Crystals that contain arsenic: maximum zone-centre phonon frequency without LO shift, density and mean nearest-neighbour distance

The following table holds calculated values. It gives the maximum zone-centre phonon frequency without LO shift, density and mean nearest-neighbour distance for 8 crystals that contain arsenic. The calculations used r2SCAN+rVV10 in the unnamed code. Mean atomic mass comes directly from the formula. The calculations do not produce it.

\begin{tabular}{lrrrrr}
\hline
crystal & structure & mean atomic mass (u) & max. phonon at Γ, no LO shift (cm⁻¹) & density (g/cm³) & mean nearest-neighbour distance (Å) \\
\hline
GaAsP2S6 & R3 & 39.9 & 550.2 & 2.93 & 2.184 \\
As2S3 & C2/m & 49.2 & 354.6 & 3.75 & 2.318 \\
BAs & Fmm2 & 42.9 & 839.0 & 3.76 & 1.941 \\
PbAs2Te2S2 & R-3m & 96.6 & 255.5 & 6.22 & 2.800 \\
GaAsP2Se6 & R3 & 68.0 & 471.4 & 4.44 & 2.337 \\
GaAsP2Te6 & R3 & 97.2 & 409.3 & 5.33 & 2.537 \\
InAs & wurtzite & 94.9 & 215.4 & 5.60 & 2.631 \\
GaIn2Sb2As & P3m1 & 103.0 & 216.1 & 5.62 & 2.648 \\
\hline
\end{tabular}

Among these crystals, the maximum zone-centre phonon frequency without LO shift is highest for BAs (839.0 cm⁻¹). It is lowest for InAs (215.4 cm⁻¹). Where the mean nearest-neighbour distance is larger, the maximum zone-centre phonon frequency without LO shift is usually lower. PbAs2Te2S2 and InAs go against this tendency. The mean nearest-neighbour distance of PbAs2Te2S2 is larger, at 2.800 Å against 2.631 Å. Yet its maximum zone-centre phonon frequency without LO shift is higher, at 255.5 cm⁻¹ against 215.4 cm⁻¹. Take GaAsP2S6 550.2 cm⁻¹, GaAsP2Se6 471.4 cm⁻¹, GaAsP2Te6 409.3 cm⁻¹. These crystals differ in one element only, which moves down its group. The maximum zone-centre phonon frequency without LO shift falls every time.